### Notes on crystals that contain indium: minimum optical phonon frequency, formation energy and mean nearest-neighbour distance

Below you find the minimum optical phonon frequency, formation energy and mean nearest-neighbour distance for 9 crystals that contain indium. The numbers are calculated values. We used PBE in ABINIT.

| crystal | min. optical phonon at Γ (cm⁻¹) | formation energy (eV/atom) | mean nearest-neighbour distance (Å) |
|---|---|---|---|
| In2O3 (R-3c) | 116 | −1.50 | 2.16 |
| ScInN2 (R-3m) | 124 | −0.77 | 2.29 |
| ScInN2 (P-4m2) | 160 | −0.75 | 2.13 |
| InAlN2 (P-4m2) | 201 | −0.57 | 1.99 |
| Al5InP6 (P31m) | 86 | −0.56 | 2.40 |
| GaInP2 (P3m1) | 58 | −0.29 | 2.44 |
| GaInN2 (P3m1) | 106 | −0.11 | 2.02 |
| InBN2 (P-4m2) | 242 | 0.07 | 1.79 |
| InN (wurtzite) | 84 | 0.10 | 2.19 |

Crystals with a higher minimum optical phonon frequency tend to have a smaller mean nearest-neighbour distance. Take ScInN2 (R-3m) and GaInN2. The minimum optical phonon frequency of ScInN2 (R-3m) is higher, 124 cm⁻¹ against 106 cm⁻¹. But its mean nearest-neighbour distance is larger, 2.29 Å against 2.02 Å. Of all crystals here, InBN2 has the highest minimum optical phonon frequency: 242 cm⁻¹. GaInP2 has the lowest minimum optical phonon frequency: 58 cm⁻¹. The mean minimum optical phonon frequency is 153 cm⁻¹ for the 6 crystals that contain nitrogen. It is 87 cm⁻¹ for all the others.